Table of band gap and density for crystals of space group R-3m

Using SIESTA, the band gap and density of the 15 crystals of space group R-3m collected in this table were computed with PBEsol+D3. The column of mean atomic masses is derived from the formulas rather than computed.

```
crystal  band gap (eV)  density (g/cm³)  mean atomic mass (u)
CdCl2            3.479            4.287                    61
LaAuO2           2.662            8.092                    92
NaAgBr2          2.296            5.074                    73
LiInO2           2.273            5.905                    38
AlAgS2           1.526            4.350                    50
AlAgO2           1.488            6.368                    42
Ca2AsI           1.429            4.070                    70
Ca2AsBr          1.362            3.685                    59
AlCuSe2          1.065            4.819                    62
GaCuO2           0.928            6.339                    41
LiSbS2           0.836            4.084                    48
AlAgSe2          0.803            5.381                    73
InCuO2           0.289            6.376                    53
P2Te2Se          0.261            5.588                    79
Bi2Te3           0.178            8.019                   160
```

No clear relation between the band gap and the density is apparent in this table. The series AlAgO2 6.368 g/cm³, AlAgS2 4.350 g/cm³, AlAgSe2 5.381 g/cm³ shows no consistent rise or fall of the density as one element is exchanged for those below it in its group. With 8.092 g/cm³, LaAuO2 shows the highest density in the table, while the lowest density, 3.685 g/cm³, belongs to Ca2AsBr.